PBE+D3(BJ) calculations in VASP 6.6.1 gave the electron affinity and band gap listed here for 11 films that contain selenium. Before these calculations, the crystal structures had been relaxed with PBE.

| crystal | crystal structure | film | electron affinity (eV) | band gap (eV) |
|---|---|---|---|---|
| ZnIn2Se4(101) | I-42m | 15.7 Å | 4.87 | 0.886 |
| MgCdSe2(11-20) | P3m1 | 8.6 Å | 4.01 | 2.060 |
| AlAgSeS(010) | Cc | 8.3 Å | 3.97 | 1.765 |
| BiSeI(010) | Pnma | 6.3 Å | 4.06 | 1.452 |
| Cd2SeS(11-20) | P3m1 | 8.6 Å | 4.30 | 1.684 |
| NaGaSe2(101) | I4/mcm | 9.9 Å | 3.46 | 1.905 |
| ZnHgSeS(11-20) | P3m1 | 8.3 Å | 4.51 | 1.344 |
| CdSe(110) | zinc blende | 8.8 Å | 4.39 | 1.348 |
| InAgSe2(110) | I-42d | 4.4 Å | 4.05 | 1.812 |
| SnSeS(110) | Imma | 8.1 Å | 5.16 | 0.669 |
| Cd2TeSe(11-20) | P3m1 | 9.1 Å | 4.10 | 1.484 |

The largest electron affinity belongs to SnSeS(110) at 5.16 eV, the smallest electron affinity to NaGaSe2(101) at 3.46 eV. Band gap and electron affinity mostly run opposite: a larger band gap usually comes with a smaller electron affinity. Not all crystals follow this. Cd2SeS(11-20) has a larger band gap than BiSeI(010) (1.684 eV against 1.452 eV) but a larger electron affinity (4.30 eV against 4.06 eV).